The table below lists the mean nearest-neighbour distance, surface energy and work function of 15 films with (100) faces. All values were calculated with PBEsol in the unnamed code.

```
crystal       crystal structure    film  mean nearest-neighbour distance (Å)  surface energy (J/m²)  work function (eV)
W5Mo2(100)                 Fmmm   7.9 Å                                 2.57                  4.110                4.32
MnFeB2(100)              Pmn2_1   4.4 Å                                 1.92                  3.561                4.88
FeCoB2(100)              Pmn2_1   6.0 Å                                 1.92                  3.445                5.15
VNi2(100)                  Immm   5.0 Å                                 2.39                  3.056                4.53
VReSi4(100)                C2/m  11.5 Å                                 2.51                  2.684                4.49
TaPd8(100)               I4/mmm   8.2 Å                                 2.68                  2.148                4.85
Al4CuIr(100)               I422   6.0 Å                                 2.46                  1.744                4.33
CoNiSi4(100)               C2/m  12.3 Å                                 2.28                  1.547                4.92
In3Ru(100)             P4_2/mnm  10.5 Å                                 2.66                  1.546                4.11
TiSiGe(100)                Fdd2   4.9 Å                                 2.35                  1.420                4.74
Ti2In5(100)              P4/mbm  14.9 Å                                 2.90                  1.314                3.87
LuC2(100)                I4/mmm   3.5 Å                                 1.66                  1.217                3.86
LiMgAs(100)              P4/nmm   5.9 Å                                 2.53                  0.979                3.84
LiSc(100)                P4/nmm   8.0 Å                                 3.04                  0.945                3.01
In(100)                  I4/mmm   6.7 Å                                 3.23                  0.516                4.11
```

The smallest work function in this set, 3.01 eV, belongs to LiSc(100), and the largest work function, 5.15 eV, belongs to FeCoB2(100). When the crystals are compared in pairs, the one with the larger work function usually also has the higher surface energy. The trend does not hold everywhere. Compared with W5Mo2(100), CoNiSi4(100) has a larger work function (4.92 eV against 4.32 eV), but its surface energy is lower (1.547 J/m² against 4.110 J/m²). Clearly different values of surface energy are obtained for W5Mo2(100) (4.110 J/m²) and Al4CuIr(100) (1.744 J/m²), even though their work function is nearly the same (4.32 eV and 4.33 eV).